The table lists 10 crystals of space group I-4m2 with their density of states near the Fermi level and net spin moment per atom. We calculated these values with PBEsol, using GPAW 26.7.0. Structural relaxation preceded these calculations and used PBE.

| crystal | DOS within 0.2 eV of the Fermi level (states/eV per atom) | net moment per atom (μB) |
|---|---|---|
| CeCuAgGe2 | 1.5 | 0.149 |
| FeCoPd2 | 1.1 | 1.357 |
| FeCoNi2 | 1.1 | 1.386 |
| CdCu2O3 | 1.0 | 0.000 |
| FeCoPt2 | 0.9 | 1.361 |
| LaMnCoGe2 | 0.9 | 0.446 |
| MnFePt2 | 0.7 | 0.120 |
| Li2CrFeO4 | 0.6 | 0.884 |
| Li2FeNiO4 | 0.5 | 0.447 |
| Li2MnFeO4 | 0.5 | 0.999 |

At 1.386 μB, FeCoNi2 shows the largest net spin moment per atom of the set. CdCu2O3 shows the smallest, with 0.000 μB. Knowing the net spin moment per atom of a crystal here does not indicate its density of states near the Fermi level in any clear way.

The mean net spin moment per atom is 0.936 μB over the 7 crystals that contain iron. It is 0.198 μB over the remaining crystals. Moving one element down its group gives FeCoNi2 1.386 μB, FeCoPd2 1.357 μB, FeCoPt2 1.361 μB. The net spin moment per atom is not monotonic along this series.